Using the unnamed code at the r2SCAN level, the effective electron mass, maximum zone-centre phonon frequency without LO shift and lattice parameter c were worked out for 14 crystals of space group I-42d that contain sulfur, as the table shows.

| crystal | electron mass (mₑ) | max. phonon at Γ, no LO shift (cm⁻¹) | c (Å) |
|---|---|---|---|
| LiBS2 | 0.418 | 685.41 | 8.2065 |
| AuBS2 | 0.231 | 619.58 | 8.9502 |
| SiS2 | 0.512 | 546.19 | 8.6953 |
| NaAlS2 | 0.302 | 451.31 | 9.1362 |
| AlAuS2 | 0.195 | 445.25 | 10.5455 |
| LiAlS2 | 0.427 | 440.90 | 10.2119 |
| GeS2 | 0.874 | 403.67 | 9.0144 |
| LiGaS2 | 0.373 | 379.52 | 10.2783 |
| LiInS2 | 0.321 | 373.07 | 11.2270 |
| MgHgS2 | 0.210 | 356.15 | 11.6382 |
| GaAuS2 | 0.080 | 354.31 | 10.5938 |
| NaInS2 | 0.302 | 334.17 | 10.1217 |
| InAgS2 | 0.130 | 323.93 | 11.3289 |
| CaLa2S4 | 0.684 | 290.93 | 8.7500 |

The effective electron mass and the lattice parameter c tended to move in opposite directions in this table. Not every pair followed this tendency. LiAlS2 had the larger effective electron mass (0.427 mₑ against 0.231 mₑ for AuBS2), yet its lattice parameter c was larger: 10.2119 Å against 8.9502 Å.